## Band gaps across crystals that contain oxygen

The values in this table are band gaps for 15 crystals that contain oxygen, calculated in Quantum ESPRESSO at the PBE+U level. The atomic positions and cell shapes were taken from a prior PBEsol relaxation. The mean atomic mass column comes from the chemical formula alone, not from the calculations.

| crystal | structure | band gap (eV) | mean atomic mass (u) |
|---|---|---|---|
| TiPb3O5 | I4/mcm | 1.7 | 83.3 |
| TaNbO5 | I4mm | 1.4 | 50.6 |
| BaTi2SnO6 | P4/mmm | 1.8 | 44.8 |
| BaTiSnPbO6 | I-4 | 2.9 | 60.7 |
| MgTi2GeO6 | R3 | 1.8 | 28.9 |
| BaSrHfTiO6 | Pmmm | 2.7 | 54.7 |
| HfSi2SnO8 | Immm | 2.6 | 40.1 |
| BaSrTi2O6 | P4mm | 2.3 | 41.7 |
| HfTiO4 | P-4m2 | 2.9 | 48.4 |
| Ti2GeO6 | C2 | 4.0 | 29.4 |
| TiSi2SnO8 | Immm | 2.5 | 29.2 |
| TaSbO5 | I4mm | 1.9 | 54.7 |
| CdTiO3 | R-3 | 3.2 | 41.7 |
| BaCaTi2O6 | Imm2 | 2.5 | 36.9 |
| Ba2HfTiO6 | Pmm2 | 2.6 | 59.7 |

Of all the entries, Ti2GeO6 comes out with the largest band gap (4.0 eV) and TaNbO5 with the smallest (1.4 eV). The band gap does not say much about the mean atomic mass here. The two do not follow any clear pattern. The 12 crystals that contain titanium have a mean band gap of 2.6 eV, while the rest average 2.0 eV.